VASP calculations at the PBEsol level gave the bulk modulus and birefringence of the 10 crystals that contain molybdenum listed here.

\begin{tabular}{lrrr}
\hline
crystal & structure & bulk modulus (GPa) & birefringence, extraordinary less ordinary index \\
\hline
SrMo2PbO8 & I-4 & 73.35 & -0.0480 \\
Na4WMoO8 & F-43m & 55.95 & 0.0000 \\
In2MoO6 & P-31m & 196.14 & 0.1679 \\
CdMoSiO6 & P312 & 140.53 & -0.2750 \\
Al6MoO12 & R-3 & 227.92 & -0.0415 \\
Li2MoGeO6 & R-3 & 162.13 & -0.0048 \\
Ba2WMoO8 & I-4 & 63.45 & 0.0003 \\
BeMoO4 & F-43m & 84.70 & 0.0000 \\
Ba2CaMoO6 & Fm-3m & 122.59 & 0.0000 \\
Ca2WMoO8 & I-4 & 81.95 & 0.0194 \\
\hline
\end{tabular}

The highest birefringence belongs to In2MoO6, the lowest to CdMoSiO6. No clear trend links bulk modulus and birefringence across these crystals.